The elastic constant C11, Young's modulus and elastic constant C12 of crystals that contain gallium from calculation

I ran PBE+D3 calculations in SIESTA 5.4.2 for 6 crystals that contain gallium, and the table gives their elastic constant C11, Young's modulus and elastic constant C12.

| crystal | C11 (GPa) | Young's modulus (GPa) | C12 (GPa) |
|---|---|---|---|
| Ga3SbP2 (I-4m2) | 128.3 | 98.6 | 20 |
| AlGaSbP (P3m1) | 116.6 | 91.3 | 41 |
| AlGaSbAs (P3m1) | 109.7 | 85.3 | 39 |
| Ga2CdS4 (I-4) | 61.1 | 56.2 | 31 |
| Ga2CdSe4 (I-4) | 53.2 | 48.3 | 28 |
| Ga2CdTe4 (I-4) | 41.3 | 39.8 | 17 |

The elastic constant C11 is highest for Ga3SbP2 (128.3 GPa) and lowest for Ga2CdTe4 (41.3 GPa). Here the Young's modulus and the elastic constant C11 give one and the same ranking of the crystals. I split the table into the 3 crystals that contain cadmium and the others. The mean elastic constant C11 is 51.9 GPa in the first group and 118.2 GPa in the second. Along Ga2CdS4 61.1 GPa, Ga2CdSe4 53.2 GPa, Ga2CdTe4 41.3 GPa, where one element moves down its group, the elastic constant C11 falls step by step.